The 9 crystals that contain chlorine below are listed with their elastic constant C13, mean nearest-neighbour distance, elastic constant C12 and maximum zone-centre phonon frequency without LO shift, computed by PET-OMAD-S+D3(BJ) in UPET 0.3.1.

\begin{tabular}{lrrrr}
\hline
crystal & C13 (GPa) & mean nearest-neighbour distance (Å) & C12 (GPa) & max. phonon at Γ, no LO shift (cm⁻¹) \\
\hline
Cs2Sn2Br3Cl3 (P4mm) & 6.3 & 2.9785 & 6 & 213 \\
CsRbSn2Cl6 (P4/mmm) & 7.3 & 2.9353 & 7 & 253 \\
KAuCl4 (I4/mcm) & 14.8 & 2.4170 & 14 & 348 \\
YScCl6 (R3) & 4.6 & 2.4864 & 17 & 319 \\
NaLiCl2 (P4/mmm) & 12.9 & 2.6407 & 26 & 271 \\
Ca2BrCl3 (P-6m2) & 1.4 & 2.6381 & 34 & 307 \\
Zn2PCl (P3m1) & 15.5 & 2.3095 & 59 & 381 \\
Zn2NCl (R3m) & 21.2 & 2.0228 & 82 & 608 \\
Zn2NCl (P3m1) & 18.6 & 2.0246 & 83 & 606 \\
\hline
\end{tabular}

The elastic constant C13 is highest for Zn2NCl (R3m) and lowest for Ca2BrCl3, at 21.2 GPa and 1.4 GPa respectively. The table shows a broad inverse relation between elastic constant C13 and mean nearest-neighbour distance: a higher elastic constant C13 usually accompanies a smaller mean nearest-neighbour distance.

A deviation: Cs2Sn2Br3Cl3 has elastic constant C13 6.3 GPa and mean nearest-neighbour distance 2.9785 Å, while Ca2BrCl3 has elastic constant C13 1.4 GPa and mean nearest-neighbour distance 2.6381 Å. Although the elastic constant C13 of Cs2Sn2Br3Cl3 is higher, its mean nearest-neighbour distance is larger. Mean elastic constant C13: 18.4 GPa for the 3 crystals that contain zinc, 7.9 GPa for the rest.